# Calculated change in volume per atom and density of states near the Fermi level of point defects in crystals that contain tin

The values below are calculated with r2SCAN in GPAW and cover the change in volume per atom and density of states near the Fermi level of 12 point defects in crystals that contain tin.

```
crystal    crystal structure    defect  change in volume (%)  DOS within 0.4 eV of the Fermi level (states/eV per atom)
Zr3Sn                  Pm-3n    25% Ge                 -2.02                                                      1.137
CoCuSn2                P-3m1    25% Zn                  2.92                                                      0.515
PtSn               NiAs type    25% Ag                  3.21                                                      0.401
Hf2SnC              P6_3/mmc    25% Pb                  0.89                                                      0.343
Cu5AuSn6               P-3m1  16.7% Sb                  0.59                                                      0.343
Cu3Sn               P6_3/mmc  16.7% Pt                  3.35                                                      0.331
Cu3Au3Sn2               Amm2  16.7% Ag                  0.10                                                      0.273
CdSn2As2                R-3m    25% Mg                 -0.46                                                      0.254
Si4Ge3Sn                P3m1    25% Al                  3.37                                                      0.233
Ge5Sn3                 P-43m   16.7% C                 -8.32                                                      0.185
Ge3Sn                    R3m   8.33% P                  0.14                                                      0.158
Si2GeSn                 P3m1    25% In                  5.16                                                      0.146
```

No consistent trend links the change in volume per atom to the density of states near the Fermi level among the crystals listed. Zr3Sn with 25% Ge has the highest density of states near the Fermi level in the table (1.137 states/eV per atom), and Si2GeSn with 25% In has the lowest density of states near the Fermi level (0.146 states/eV per atom).